# Computed lattice parameter a, density, longitudinal speed of sound and elastic constant C13 of selected crystals of space group I-4 that contain sulfur

This table reports calculated lattice parameter a, density, longitudinal speed of sound and elastic constant C13 for 10 crystals of space group I-4 that contain sulfur. The calculations used PET-OMAD-S in UPET 0.3.1.

\begin{tabular}{lrrrr}
\hline
crystal & a (Å) & density (g/cm³) & longitudinal speed of sound (km/s) & C13 (GPa) \\
\hline
CuAgHgPbS4 & 5.743 & 6.4 & 3.58 & 54.4 \\
HfCuAgHgS4 & 5.645 & 6.4 & 3.72 & 61.5 \\
AlGaAg2S4 & 5.642 & 4.4 & 4.67 & 60.0 \\
LiGaSnS4 & 5.577 & 3.4 & 3.62 & 25.9 \\
TiSnS4 & 5.555 & 3.2 & 2.79 & 14.1 \\
LiIn2CuS4 & 5.555 & 4.1 & 4.40 & 46.6 \\
Li2CuPS4 & 5.482 & 2.7 & 5.13 & 42.1 \\
CdSO4 & 5.260 & 3.2 & 2.82 & 13.9 \\
ZnGa2S4 & 5.260 & 3.9 & 4.75 & 35.3 \\
ZnHgSiS4 & 5.156 & 4.8 & 3.87 & 25.6 \\
\hline
\end{tabular}

With 61.5 GPa, HfCuAgHgS4 shows the highest elastic constant C13 of the crystals listed, whereas CdSO4 shows the lowest elastic constant C13, 13.9 GPa. A higher elastic constant C13 generally goes with a larger lattice parameter a in this set. Comparing ZnGa2S4 with TiSnS4 gives a counterexample. The elastic constant C13 of ZnGa2S4 (35.3 GPa) exceeds that of TiSnS4 (14.1 GPa), while the lattice parameter a of ZnGa2S4 (5.260 Å) is smaller than that of TiSnS4 (5.555 Å). A similar departure occurs for Li2CuPS4 and LiGaSnS4. Although Li2CuPS4 has the higher elastic constant C13 (42.1 GPa, compared with 25.9 GPa for LiGaSnS4), the lattice parameter a of Li2CuPS4 is smaller, at 5.482 Å against 5.577 Å. For the 3 crystals that contain silver, the elastic constant C13 averages 58.6 GPa. The other crystals average 29.1 GPa.